For each of 9 point defects in crystals that contain selenium, the table shows the density of states near the Fermi level and substitution energy. These figures were computed with PBE, using CP2K 2026.2.

```json
[
  {"crystal": "IrTeSe", "crystal structure": "R3", "defect": "P-doped, cell of 24 atoms", "DOS within 0.4 eV of the Fermi level (states/eV per atom)": 0.612, "substitution energy (eV)": -0.655},
  {"crystal": "TaSn2Se3S3", "crystal structure": "–", "defect": "Te-doped, sheet, cell of 27 atoms", "DOS within 0.4 eV of the Fermi level (states/eV per atom)": 0.254, "substitution energy (eV)": 0.421},
  {"crystal": "TiSn2Se6", "crystal structure": "–", "defect": "I-doped, sheet, cell of 27 atoms", "DOS within 0.4 eV of the Fermi level (states/eV per atom)": 0.230, "substitution energy (eV)": -0.672},
  {"crystal": "NiAsSe", "crystal structure": "P2_13", "defect": "N-doped, cell of 24 atoms", "DOS within 0.4 eV of the Fermi level (states/eV per atom)": 0.509, "substitution energy (eV)": 2.683},
  {"crystal": "LaSe", "crystal structure": "rock salt", "defect": "S-doped, cell of 32 atoms", "DOS within 0.4 eV of the Fermi level (states/eV per atom)": 0.528, "substitution energy (eV)": -0.323},
  {"crystal": "Cu3SbSe4", "crystal structure": "I-42m", "defect": "Ge-doped, cell of 32 atoms", "DOS within 0.4 eV of the Fermi level (states/eV per atom)": 0.464, "substitution energy (eV)": -0.621},
  {"crystal": "TiSe2", "crystal structure": "–", "defect": "Hf-doped, sheet, cell of 36 atoms", "DOS within 0.4 eV of the Fermi level (states/eV per atom)": 0.253, "substitution energy (eV)": -0.604},
  {"crystal": "OsSe2", "crystal structure": "Pa-3", "defect": "Br-doped, cell of 24 atoms", "DOS within 0.4 eV of the Fermi level (states/eV per atom)": 0.120, "substitution energy (eV)": 1.206},
  {"crystal": "Cr2CuSe4", "crystal structure": "spinel", "defect": "In-doped, cell of 28 atoms", "DOS within 0.4 eV of the Fermi level (states/eV per atom)": 0.247, "substitution energy (eV)": -0.530}
]
```

Between the density of states near the Fermi level and the substitution energy, this table shows no clear connection. At one end of the substitution energy column stands N-doped NiAsSe with 2.683 eV. At the other end stands I-doped TiSn2Se6 with -0.672 eV.